### Films with (110) faces compared by electron affinity, ionisation energy and minimum direct gap

Below are the electron affinity, ionisation energy and minimum direct gap of 10 films with (110) faces. Each value was computed with PBE in GPAW. All calculations used structures previously relaxed with PBEsol.

| crystal | crystal structure | film | electron affinity (eV) | ionisation energy (eV) | minimum direct gap (eV) |
|---|---|---|---|---|---|
| CsCl(110) | rock salt | 14.6 Å | 1.18 | 5.5 | 4.297 |
| CsI(110) | CsCl type | 12.7 Å | 1.42 | 4.9 | 3.515 |
| K2SiF6(110) | Fm-3m | 8.6 Å | 1.57 | 8.1 | 6.513 |
| CdTe(110) | zinc blende | 9.2 Å | 3.70 | 5.2 | 1.548 |
| GaAs(110) | zinc blende | 16.0 Å | 3.88 | 4.8 | 0.928 |
| SiO2(110) | rutile | 8.9 Å | 4.11 | 7.6 | 3.479 |
| GeSe2(110) | I-42d | 8.2 Å | 4.21 | 5.6 | 1.471 |
| AgCl(110) | rock salt | 15.4 Å | 4.55 | 5.5 | 0.956 |
| InN(110) | zinc blende | 7.1 Å | 4.61 | 5.3 | 0.671 |
| SnO2(110) | I4_1/amd | 4.3 Å | 4.71 | 6.1 | 1.471 |

As a rule, a larger minimum direct gap goes with a smaller electron affinity, though not in every case. Compare SnO2(110) (minimum direct gap 1.471 eV, electron affinity 4.71 eV) with GaAs(110) (minimum direct gap 0.928 eV, electron affinity 3.88 eV). The minimum direct gap is larger for SnO2(110), but the electron affinity is larger, contrary to the tendency.